# Calculated electronic permittivity, volume per atom and static permittivity for crystals that contain rubidium

Below are 16 crystals that contain rubidium. Their electronic permittivity, volume per atom and static permittivity come from calculations with PBE, run in VASP 6.6.1. The mean atomic mass follows from the formula alone. No calculation of the crystal is needed for it.

```
crystal           structure  electronic relative permittivity  volume per atom (Å³)  static relative permittivity  mean atomic mass (u)
RbAu              CsCl type                             5.276                  36.9                            10                   141
RbBr              rock salt                             2.458                  43.3                             6                    83
Rb8Se3S               Pm-3m                             3.300                  43.5                             7                    79
RbKHgO2                I4mm                             3.025                  24.4                             8                    71
Rb2PtCl6              Fm-3m                             3.048                  29.6                             7                    64
RbLaCl4                R-3m                             2.952                  32.6                            10                    61
RbScPBr                 R3m                             5.952                  28.7                            14                    60
CsRbCd2F6             Fm-3m                             2.491                  18.6                            13                    56
RbF               rock salt                             2.060                  23.7                             7                    52
RbIO3                   R3m                             3.375                  19.9                             8                    52
RbCdF3     cubic perovskite                             2.388                  18.3                            16                    51
RbBrO3                  R3m                             2.687                  19.8                             7                    43
RbZnF3     cubic perovskite                             2.480                  14.7                             9                    42
CsRbSiF6              F-43m                             1.921                  19.4                             6                    40
Rb2GeF6               Fm-3m                             1.947                  18.5                             6                    40
RbClO3                  R3m                             2.297                  19.6                             6                    34
```

For the electronic permittivity, the two ends of the range are RbScPBr and CsRbSiF6. RbScPBr sits at the top with 5.952, and CsRbSiF6 sits at the bottom with 1.921. The mean atomic mass and the electronic permittivity tend to move together. A crystal with a higher mean atomic mass usually has a higher electronic permittivity as well. The tendency does not hold everywhere. Take RbBr and RbIO3. The mean atomic mass of RbBr is 83 u and that of RbIO3 is 52 u, so RbBr has the higher mean atomic mass. Even so, the electronic permittivity of RbBr is lower than that of RbIO3, 2.458 compared with 3.375. In RbClO3 2.297, RbBrO3 2.687, RbIO3 3.375, a single element is swapped for the next member of its group. With each swap the electronic permittivity goes up.